# Mean nearest-neighbour distance, work function and surface energy in a set of films that contain aluminium

Below are mean nearest-neighbour distance, work function and surface energy for 7 films that contain aluminium. They come from calculations with PBEsol, carried out in GPAW.

| crystal | crystal structure | film | mean nearest-neighbour distance (Å) | work function (eV) | surface energy (J/m²) |
|---|---|---|---|---|---|
| AlIr(110) | CsCl type | 6.3 Å | 2.5564 | 5.103 | 2.22 |
| Al3Ni2Pt(010) | Cmmm | 18.5 Å | 2.4965 | 4.821 | 1.78 |
| AlGa4As5(100) | I-4 | 4.5 Å | 2.4895 | 4.635 | 1.09 |
| Al4RuOs(110) | C2/m | 8.8 Å | 2.5404 | 4.367 | 2.55 |
| Al3Cu(111) | Cu3Au type | 9.0 Å | 2.6741 | 4.067 | 0.89 |
| Ba3Al2Si2(010) | Immm | 7.5 Å | 2.8957 | 3.151 | 0.81 |
| YAlGe(010) | Cmcm | 20.6 Å | 2.7897 | 2.592 | 1.42 |

The mean nearest-neighbour distance is largest for Ba3Al2Si2(010), with 2.8957 Å, and smallest for AlGa4As5(100), with 2.4895 Å. In most pairs of crystals, the one with the larger work function has the smaller mean nearest-neighbour distance. For AlIr(110) and AlGa4As5(100) the order is different: AlIr(110) has the larger work function (5.103 eV versus 4.635 eV), while its mean nearest-neighbour distance (2.5564 Å) is larger than that of AlGa4As5(100) (2.4895 Å).